This table gives calculated values of density, mean nearest-neighbour distance and lattice parameter c for 14 crystals of the NiAs type. The calculations were done with r2SCAN in VASP.

```
crystal  density (g/cm³)  mean nearest-neighbour distance (Å)  c (Å)
IrPb                15.7                               2.7823   5.66
PtAs                12.6                               2.6233   5.47
NiBi                11.5                               2.6691   5.24
CoCu                 9.0                               2.4756   8.49
MnBi                 9.0                               2.9108   6.10
TlSe                 8.5                               3.0242   7.39
MoC                  8.5                               2.2052   5.69
InSb                 6.9                               3.0583   7.27
NiB                  6.9                               1.9238   3.46
AsTe                 6.5                               2.9699   7.48
MnAs                 6.2                               2.5914   5.71
CoSi                 6.0                               2.3011   4.99
AlSb                 5.3                               2.8633   6.31
LiB                  1.4                               1.9954   3.10
```

The highest density in this table is that of IrPb, 15.7 g/cm³, while the lowest is that of LiB, 1.4 g/cm³. In this table, the density and the mean nearest-neighbour distance show no clear relation to each other.